### Mean nearest-neighbour distance, lattice parameter c and degree of spin polarisation near the Fermi level of crystals of space group P-6m2

This table holds calculated values of mean nearest-neighbour distance, lattice parameter c and degree of spin polarisation near the Fermi level for 8 crystals of space group P-6m2. The calculations used PBE+D3(BJ) and were run in VASP 6.6.1.

```
crystal,mean nearest-neighbour distance (Å),c (Å),degree of spin polarisation (%)
VMnS4,2.2980,11.5000,23
NbMnS4,2.3704,11.5371,30
TaMnS4,2.3725,11.6235,31
VReSe2S2,2.4296,11.9033,11
LiVNCl,2.1365,12.1187,14
VSbAs2Br2,2.7423,12.6557,25
VInTe4,2.8502,12.7435,11
CrWAs2Cl2,2.5054,13.3977,10
```

In most pairs of crystals, the one with the larger lattice parameter c has the lower degree of spin polarisation near the Fermi level. An exception appears between TaMnS4 (lattice parameter c 11.6235 Å, degree of spin polarisation near the Fermi level 31 %) and VMnS4 (lattice parameter c 11.5000 Å, degree of spin polarisation near the Fermi level 23 %). The lattice parameter c is larger for TaMnS4, but its degree of spin polarisation near the Fermi level is higher. Each step in VMnS4 23 %, NbMnS4 30 %, TaMnS4 31 % takes one element one period further down its group, and each step raises the degree of spin polarisation near the Fermi level. No crystal in the table exceeds the degree of spin polarisation near the Fermi level of TaMnS4, and none falls below that of CrWAs2Cl2.